### Maximum zone-centre phonon frequency without LO shift, mean nearest-neighbour distance and density of crystals that contain yttrium: Calculated Values

The maximum zone-centre phonon frequency without LO shift, mean nearest-neighbour distance and density of 8 crystals that contain yttrium were computed in SevenNet at the SevenNet-0 level and are listed here.

| crystal | structure | max. phonon at Γ, no LO shift (cm⁻¹) | mean nearest-neighbour distance (Å) | density (g/cm³) |
|---|---|---|---|---|
| ThY | CsCl type | 70 | 3.4675 | 8.3 |
| YSn3 | Fm-3m | 80 | 3.2832 | 6.8 |
| YMoSi | P4/nmm | 269 | 2.7178 | 6.0 |
| La5YO9 | P3m1 | 506 | 2.4046 | 6.3 |
| BaY2CuO5 | Immm | 706 | 2.2478 | 6.0 |
| YNbO4 | P-4m2 | 633 | 2.1508 | 5.8 |
| LuYSc2O6 | P-6m2 | 699 | 2.1123 | 5.5 |
| LaYAl2O6 | R32 | 728 | 2.0042 | 5.8 |

Crystals with a larger mean nearest-neighbour distance mostly have a higher density as well. Compare YMoSi with La5YO9: the mean nearest-neighbour distance is 2.7178 Å against 2.4046 Å, while the density is 6.0 g/cm³ against 6.3 g/cm³, so YMoSi has the lower density despite the larger mean nearest-neighbour distance. A mean density of 5.9 g/cm³ holds for the 5 crystals that contain oxygen. The remaining ones average 7.0 g/cm³.